# Mean nearest-neighbour distance and density computed for a set of crystals that contain cobalt

The values of mean nearest-neighbour distance and density shown here for 9 crystals that contain cobalt were obtained from calculations with WC, run in GPAW 26.7.0.

```
crystal            mean nearest-neighbour distance (Å)  density (g/cm³)
CaCo2S4 (spinel)                                  2.33            3.796
CoSi2 (fluorite)                                  2.31            5.043
Co3S4 (Fd-3m)                                     2.14            5.226
AlCo (P2_13)                                      2.37            6.018
AlCo3C (Pm-3m)                                    2.00            7.100
TiAlCoAg (P4mm)                                   2.55            7.109
CoCu2 (CdI2 type)                                 2.48            9.268
NbCo2Ru (P4/mmm)                                  2.61           10.286
TaCo (CsCl type)                                  2.63           14.145
```

Of all the entries, TaCo reaches the largest mean nearest-neighbour distance and AlCo3C the smallest, with 2.63 Å and 2.00 Å respectively. As a rule, though not without exceptions, the mean nearest-neighbour distance is larger for crystals whose density is higher. A departure from this pattern is seen for AlCo3C and CaCo2S4. Their densities are 7.100 g/cm³ and 3.796 g/cm³, so AlCo3C has the higher density, but the mean nearest-neighbour distances are 2.00 Å and 2.33 Å, so the mean nearest-neighbour distance of AlCo3C is smaller.